**Computed lattice parameter a, basal-plane product of resistivity and mean free path and Drude plasma energy of crystals of space group P4/nmm**

The table contains 11 crystals of space group P4/nmm together with their lattice parameter a, basal-plane product of resistivity and mean free path and Drude plasma energy, which were calculated with PBEsol in GPAW.

```
crystal   a (Å)  basal-plane product of resistivity and mean free path (×10⁻¹⁶ Ω m²)  Drude plasma energy (eV)
WMo      3.1414                                                                  7.5                      7.58
TaMo     3.1845                                                                  6.8                      7.54
ZrS      3.5740                                                                  6.6                      6.28
NaZnGe   3.9818                                                                 12.8                      4.96
ZrAg     3.4442                                                                 11.7                      4.59
TiCu     3.0825                                                                  9.5                      4.40
InBi     4.8729                                                                 25.5                      4.03
NaMgGe   4.2469                                                                 13.9                      4.00
TaSiP    3.4049                                                                 33.5                      2.68
TaSiSb   3.6354                                                                 34.6                      2.58
NaAlGe   4.1514                                                                 44.0                      1.95
```

Crystals with a higher Drude plasma energy tended to have a smaller basal-plane product of resistivity and mean free path. This did not hold for WMo and ZrS. The Drude plasma energy of WMo was higher, 7.58 eV against 6.28 eV, yet its basal-plane product of resistivity and mean free path was larger, 7.5 ×10⁻¹⁶ Ω m² against 6.6 ×10⁻¹⁶ Ω m².